**Calculated elastic constant C11, elastic constant C12, elastic constant C33 and maximum zone-centre phonon frequency without LO shift for crystals of space group R3m**

We used SevenNet with SevenNet-l3i5 to calculate the elastic constant C11, elastic constant C12, elastic constant C33 and maximum zone-centre phonon frequency without LO shift of 10 crystals of space group R3m, and the table summarizes what came out.

```json
[
  {"crystal": "HfTiPb2O6", "C11 (GPa)": 208, "C12 (GPa)": 105.73, "C33 (GPa)": 183.8, "max. phonon at Γ, no LO shift (cm⁻¹)": 780.3},
  {"crystal": "In5BiSb4", "C11 (GPa)": 55, "C12 (GPa)": 30.86, "C33 (GPa)": 59.1, "max. phonon at Γ, no LO shift (cm⁻¹)": 152.2},
  {"crystal": "YBiTeSe", "C11 (GPa)": 25, "C12 (GPa)": 89.37, "C33 (GPa)": 36.8, "max. phonon at Γ, no LO shift (cm⁻¹)": 150.7},
  {"crystal": "CdPbSeS", "C11 (GPa)": 75, "C12 (GPa)": 41.10, "C33 (GPa)": 64.7, "max. phonon at Γ, no LO shift (cm⁻¹)": 193.4},
  {"crystal": "ScZnAlO4", "C11 (GPa)": 266, "C12 (GPa)": 134.16, "C33 (GPa)": 292.4, "max. phonon at Γ, no LO shift (cm⁻¹)": 675.7},
  {"crystal": "Zr2Hf3C4N", "C11 (GPa)": 428, "C12 (GPa)": 134.43, "C33 (GPa)": 411.7, "max. phonon at Γ, no LO shift (cm⁻¹)": 660.6},
  {"crystal": "GaInFeO4", "C11 (GPa)": 179, "C12 (GPa)": 106.72, "C33 (GPa)": 217.8, "max. phonon at Γ, no LO shift (cm⁻¹)": 575.5},
  {"crystal": "MgPbSeS", "C11 (GPa)": 85, "C12 (GPa)": 37.78, "C33 (GPa)": 87.8, "max. phonon at Γ, no LO shift (cm⁻¹)": 217.8},
  {"crystal": "Zr2VMo2N5", "C11 (GPa)": 425, "C12 (GPa)": 302.00, "C33 (GPa)": 364.4, "max. phonon at Γ, no LO shift (cm⁻¹)": 753.0},
  {"crystal": "BeGeAs2", "C11 (GPa)": 110, "C12 (GPa)": 52.77, "C33 (GPa)": 144.7, "max. phonon at Γ, no LO shift (cm⁻¹)": 516.8}
]
```

Across the table, the elastic constant C12 ranges from 30.86 GPa for In5BiSb4 to 302.00 GPa for Zr2VMo2N5. On the whole, crystals with a higher elastic constant C33 also tend to have a higher elastic constant C12, although the trend is not without exceptions. MgPbSeS and YBiTeSe run against this tendency. Although the elastic constant C33 of MgPbSeS is higher, 87.8 GPa as against 36.8 GPa, its elastic constant C12 (37.78 GPa) is lower than that of YBiTeSe (89.37 GPa).